## Computed change in volume per atom, maximum gap near the Fermi level and distance to the site's neighbours in point defects in crystals that contain gallium

I ran PBEsol calculations in ABINIT for 8 point defects in crystals that contain gallium. The table gives the resulting change in volume per atom, maximum gap near the Fermi level and distance to the site's neighbours for each of them.

\begin{tabular}{lrrrrr}
\hline
crystal & crystal structure & defect & change in volume (\%) & max. gap near the Fermi level (eV) & mean distance to neighbours (Å) \\
\hline
AlGaB2N4 & P3m1 & Si-doped, cell of 32 atoms & -1.410 & 3.7 & 1.75 \\
Al2GaN3 & P3m1 & 16.7\% C & 2.857 & 1.5 & 2.01 \\
Ga3AlN4 & P-43m & 16.7\% Sn & 5.719 & 1.6 & 2.09 \\
GaAlN2 & P3m1 & Sn-doped, cell of 36 atoms & 2.664 & 2.3 & 2.11 \\
GaInO3 & R3c & Sn-doped, cell of 40 atoms & 1.140 & 1.5 & 2.12 \\
Al3Ga3PN5 & P1 & 20\% S & 10.633 & 1.6 & 2.36 \\
Ga3AsP2 & P3m1 & Si-doped, cell of 24 atoms & 0.648 & 1.0 & 2.38 \\
GaP & zinc blende & Se-doped, cell of 32 atoms & 1.125 & 1.3 & 2.52 \\
\hline
\end{tabular}

The largest distance to the site's neighbours in the table belongs to Se-doped GaP (2.52 Å), the smallest to Si-doped AlGaB2N4 (1.75 Å). A larger maximum gap near the Fermi level tends to come with a smaller distance to the site's neighbours here, although the pattern is not strict.

Among the exceptions I count Sn-doped GaAlN2 and Al2GaN3 with 16.7% C. Here the crystal with the larger maximum gap near the Fermi level, Sn-doped GaAlN2 (2.3 eV against 1.5 eV), has the larger distance to the site's neighbours (2.11 Å against 2.01 Å). Among the 3 crystals that contain phosphorus, the distance to the site's neighbours averages 2.42 Å. The remaining crystals average 2.02 Å.